Change in volume per atom and distance to the site's neighbours for a set of point defects in crystals that contain cadmium

The table lists change in volume per atom and distance to the site's neighbours for 13 point defects in crystals that contain cadmium. All values were calculated with LDA in SIESTA.

| crystal | crystal structure | defect | change in volume (%) | mean distance to neighbours (Å) |
|---|---|---|---|---|
| HgCdTe2 | R3m | In-doped, cell of 28 atoms | 0.99 | 2.859 |
| ZnCdTe2 | P-4m2 | 12.5% Bi | 2.58 | 3.024 |
| Mg3ZnCd2Se6 | Cm | 16.7% P | -1.33 | 2.487 |
| CdCu2SnTe4 | I-42m | Ag-doped, cell of 32 atoms | 1.32 | 2.710 |
| ZnCd3Se4 | P-43m | Al-doped, cell of 32 atoms | 1.33 | 2.428 |
| ZnCd2HgS4 | P3m1 | 6.25% As | 0.49 | 2.532 |
| CdSn5O6 | Pmm2 | S-doped, cell of 24 atoms | 2.93 | 2.807 |
| CdS | rock salt | 6.25% Sb | 1.32 | 2.704 |
| CdHgS2 | Cm | 8.33% Cl | 2.26 | 2.742 |
| CdP2 | Pna2_1 | Zn-doped, cell of 24 atoms | -1.86 | 2.399 |
| CdZnS2 | P3m1 | 5.56% I | 3.73 | 2.830 |
| Zn3Cd2Te5 | I-4m2 | 10% I | 2.82 | 2.882 |
| CdAs2 | I4_122 | Au-doped, cell of 24 atoms | -0.98 | 2.580 |

A larger distance to the site's neighbours mostly goes with a larger change in volume per atom here. Compare In-doped HgCdTe2 (distance to the site's neighbours 2.859 Å, change in volume per atom 0.99 %) with Al-doped ZnCd3Se4 (distance to the site's neighbours 2.428 Å, change in volume per atom 1.33 %). In-doped HgCdTe2 has the larger distance to the site's neighbours, yet the smaller change in volume per atom. CdZnS2 with 5.56% I has the largest change in volume per atom in the table, at 3.73 %. Zn-doped CdP2 has the smallest, at -1.86 %.